Computed density, volume per atom and Debye temperature for a set of crystals that contain sulfur

Listed in the table are the density, volume per atom and Debye temperature of 8 crystals that contain sulfur, computed with PBE+D3(BJ) using the GPAW 26.7.0 code. Unlike the other columns, the mean atomic mass needs no calculation of this kind, since it is fixed by the formula.

| crystal | structure | mean atomic mass (u) | density (g/cm³) | volume per atom (Å³) | elastic Debye temperature (K) |
|---|---|---|---|---|---|
| HfS2 | I-42d | 81 | 4.94 | 27.171 | 147.4 |
| SnS2 | I-42d | 61 | 3.84 | 26.336 | 197.8 |
| GeS2 | I-42d | 46 | 3.29 | 23.005 | 254.3 |
| LiBiSCl2 | Cmcm | 64 | 4.96 | 21.365 | 247.7 |
| HfS2 | Pa-3 | 81 | 6.63 | 20.269 | 303.4 |
| CdS | rock salt | 72 | 6.05 | 19.831 | 308.8 |
| TiS2 | Fd-3m | 37 | 3.36 | 18.461 | 396.7 |
| GaCuS2 | P4/mmm | 49 | 5.28 | 15.517 | 411.6 |

Crystals with a higher Debye temperature tend to have a smaller volume per atom, although the trend is not strict. One exception is worth pointing out: GeS2 has a higher Debye temperature than LiBiSCl2 (254.3 K against 247.7 K), but its volume per atom is larger, 23.005 Å³ compared with 21.365 Å³. The Debye temperature is highest for GaCuS2 (411.6 K) and lowest for HfS2 (I-42d) (147.4 K).